The following table contains calculated values of volume per atom, formation energy, refractive index and static permittivity for 6 crystals of three elements. The calculations were carried out in VASP with PBEsol.

```
crystal          volume per atom (Å³)  formation energy (eV/atom)  long-wavelength refractive index  static relative permittivity
LuVO4 (I4_1/a)                  11.24                       −3.05                               2.3                          16.6
NbGaO4 (I-4m2)                  12.17                       −2.38                               2.3                          27.9
Lu3YO6 (R3)                     14.42                       −3.55                               2.0                          14.9
Na2ZnS2 (Ibam)                  20.61                       −0.99                               2.1                          11.5
MgZnSe2 (R3m)                   24.23                       −0.92                               2.4                           8.8
MgCdTe2 (P-4m2)                 33.79                       −0.60                               2.6                           9.5
```

The lowest formation energy in this set, −3.55 eV/atom, belongs to Lu3YO6, and the highest formation energy, −0.60 eV/atom, belongs to MgCdTe2. It can be seen that formation energy and volume per atom mostly rise together: the crystals with a higher formation energy usually have a larger volume per atom. Not all crystals follow the trend, as LuVO4 and Lu3YO6 show. The formation energy is higher for LuVO4 (−3.05 eV/atom versus −3.55 eV/atom), but the volume per atom of LuVO4, 11.24 Å³, is smaller than that of Lu3YO6, 14.42 Å³. The table can be split into the 3 crystals that contain oxygen and the rest. The mean formation energy is −2.99 eV/atom for the first group and −0.84 eV/atom for the second.